**Results for crystals of two elements: density and volume per atom**

The table below contains 8 crystals of two elements, together with their density and volume per atom as calculated in VASP with PBE. The mean atomic mass is not a result of the calculations, but follows directly from the formula.

```
crystal           mean atomic mass (u)  density (g/cm³)  volume per atom (Å³)
Cd3Fe (Fm-3m)                    98.27             8.97                  18.2
Bi2Se3 (I4/mmm)                 130.97             7.00                  31.1
GaSe3 (I4/mcm)                   76.66             5.49                  23.2
ZrBr3 (P6_3/mcm)                 82.73             4.03                  34.1
SiB2 (Pmmn)                      16.57             3.13                   8.8
SiP5 (P3m1)                      30.49             3.10                  16.3
Mg2Ge3 (I4_132)                  53.30             3.08                  28.8
Mg3C (Fm-3m)                     21.23             2.08                  17.0
```

The density is highest for Cd3Fe, at 8.97 g/cm³, and lowest for Mg3C, at 2.08 g/cm³. On the whole, a higher density goes together with a higher mean atomic mass in this table. The tendency does not hold for every pair. For SiB2, the density is higher than for Mg2Ge3 (3.13 g/cm³ and 3.08 g/cm³), but the mean atomic mass is lower (16.57 u and 53.30 u).